Crystals of two elements, calculated volumes per atom

Calculations with AM05 in SIESTA 5.4.2 gave the volumes per atom shown here. The set covers 10 crystals of two elements. Mean atomic mass is a property of the formula, not an output of the calculations.

\begin{tabular}{lrrr}
\hline
crystal & structure & mean atomic mass (u) & volume per atom (Å³) \\
\hline
Hf2Hg & I4/mmm & 185.86 & 20.56 \\
SiGe & P1 & 50.36 & 19.36 \\
CuPd & CsCl type & 84.98 & 12.92 \\
SiSn & Fmmm & 73.40 & 28.77 \\
AlNi & P4/mmm & 42.84 & 11.78 \\
WSi2 & Fddd & 80.00 & 13.28 \\
WO3 & P4/ncc & 57.96 & 13.61 \\
Ag2Se & Pn-3m & 98.24 & 30.93 \\
In2O3 & P3\_121 & 55.53 & 12.55 \\
VSi2 & Fddd & 35.70 & 12.41 \\
\hline
\end{tabular}

A higher mean atomic mass usually goes with a larger volume per atom in this table. The trend fails for CuPd against SiGe. Mean atomic mass: 84.98 u and 50.36 u. Volume per atom: 12.92 Å³ and 19.36 Å³. The volume per atom of CuPd is smaller despite the higher mean atomic mass. The volume per atom is largest for Ag2Se and smallest for AlNi. The two values are 30.93 Å³ and 11.78 Å³.